# Films that contain ruthenium: work function, surface energy and mean nearest-neighbour distance

Below are the work function, surface energy and mean nearest-neighbour distance of 8 films that contain ruthenium. They were calculated with Quantum ESPRESSO, using PBE.

```
crystal         crystal structure    film  work function (eV)  surface energy (J/m²)  mean nearest-neighbour distance (Å)
PdRuSi4(11-20)               R-3m   4.0 Å                 4.7                    1.0                               2.4184
RuGe(110)               CsCl type  17.2 Å                 4.8                    1.3                               2.5809
Ru2SiGe(100)                 P2_1  14.4 Å                 4.6                    1.8                               2.4381
ScRu(110)               CsCl type  18.2 Å                 4.1                    1.9                               2.7462
Fe2Ru(100)                   Fmmm   5.7 Å                 4.2                    2.5                               2.3938
Al2Ru(100)                 I4/mmm   4.7 Å                 4.4                    2.5                               2.5823
RhRu(11-20)                  R-3m   6.7 Å                 4.4                    2.7                               2.5719
Ta4NiRu(100)                 I422   9.4 Å                 4.0                    2.7                               2.5804
```

The largest mean nearest-neighbour distance was found for ScRu(110), at 2.7462 Å. The smallest mean nearest-neighbour distance belonged to Fe2Ru(100), at 2.3938 Å. No clear relation between work function and mean nearest-neighbour distance was seen in this table.